Table of shear modulus and Debye temperature for crystals of four elements

The shear modulus and Debye temperature shown for these 13 crystals of four elements come from PET-OMat-S calculations run in UPET 0.3.1. Unlike the other columns, the mean atomic mass follows directly from the formula.

| crystal | shear modulus (GPa) | mean atomic mass (u) | elastic Debye temperature (K) |
|---|---|---|---|
| Y4AlInN6 (P3m1) | 37 | 48.46 | 363 |
| Cr2Cu2AsP (P4mm) | 56 | 56.16 | 395 |
| Ba2LaFeO6 (Fm-3m) | 52 | 56.54 | 388 |
| HfTiNb2N4 (P2/m) | 116 | 58.52 | 542 |
| Al6CoRh2Ru3 (Cmmm) | 104 | 60.82 | 516 |
| HfCrCN (P3m1) | 183 | 64.13 | 637 |
| NbWMoC3 (Amm2) | 203 | 68.12 | 659 |
| Ba2HgTeO6 (Fm-3m) | 33 | 69.88 | 282 |
| TaNbCN (Pmma) | 149 | 74.97 | 541 |
| LiTiFePt (F-43m) | 41 | 76.43 | 291 |
| SrCaAsI (Pmm2) | 3 | 82.38 | 101 |
| CuPdSnBi (Pmm2) | 22 | 124.41 | 184 |
| Hg6Te3Se2S (P3m1) | 13 | 148.03 | 140 |

At 659 K, the Debye temperature of NbWMoC3 is the highest in the table. That of SrCaAsI, at 101 K, is the lowest. Where the Debye temperature is higher, the shear modulus is usually higher as well. Y4AlInN6 has a higher Debye temperature than LiTiFePt (363 K against 291 K). Its shear modulus, at 37 GPa, is nevertheless lower than the 41 GPa of LiTiFePt. The 3 crystals that contain carbon have a mean Debye temperature of 612 K. The others average 320 K.